**On the density of states near the Fermi level, volume per atom and density of crystals of four elements**

Calculations with r2SCAN in VASP 6.6.1 gave the density of states near the Fermi level, volume per atom and density listed here for 20 crystals of four elements.

| crystal | DOS within 0.2 eV of the Fermi level (states/eV per atom) | volume per atom (Å³) | density (g/cm³) |
|---|---|---|---|
| AuSbTeSe (R3m) | 0.3 | 25.203 | 8.65 |
| NaLiTa2Se6 (Cmmm) | 0.2 | 23.368 | 6.15 |
| Y3Mg3Ag2Au (Amm2) | 0.9 | 23.027 | 6.03 |
| In2Ag2Au3Sn3 (Pm) | 0.4 | 22.683 | 10.19 |
| Cs2SBrF6 (Fm-3m) | 0.4 | 21.465 | 3.80 |
| Ca3Hf3Si2C2 (P-4m2) | 0.5 | 19.382 | 6.30 |
| HfWSiGe (P2_1/m) | 0.4 | 16.157 | 11.90 |
| CaTiPd4P4 (C2/m) | 0.4 | 15.930 | 6.65 |
| InNi3Pd3Sn (Pmm2) | 0.7 | 15.844 | 9.55 |
| Al2InAsN2 (P3m1) | 0.1 | 15.844 | 4.75 |
| ZrWSiC (R3m) | 0.3 | 14.557 | 8.99 |
| AlNiAgPt (Pmmm) | 0.3 | 13.979 | 11.54 |
| CsLaTa2O6 (Fm-3m) | 0.3 | 13.618 | 8.90 |
| Sr2TiNbO6 (I4/m) | 0.2 | 12.556 | 5.45 |
| Zn2CuGeO4 (R3m) | 0.4 | 12.093 | 5.68 |
| NbWCO (Pmma) | 0.5 | 11.091 | 11.41 |
| Hf2TiVN4 (P4mm) | 0.5 | 10.524 | 10.09 |
| NbW2CN2 (Amm2) | 0.3 | 10.491 | 13.21 |
| ZrTiVN3 (P3m1) | 0.5 | 10.079 | 6.37 |
| FeCo2NiB4 (Pm) | 0.3 | 7.749 | 7.38 |

Across the table, the volume per atom gave no clear indication of the density. Density is the mean atomic mass divided by the volume per atom. With mass in u and volume in Å³, multiplying by 1.6605 gives g/cm³. Of all entries, the volume per atom was largest for AuSbTeSe (25.203 Å³) and smallest for FeCo2NiB4 (7.749 Å³).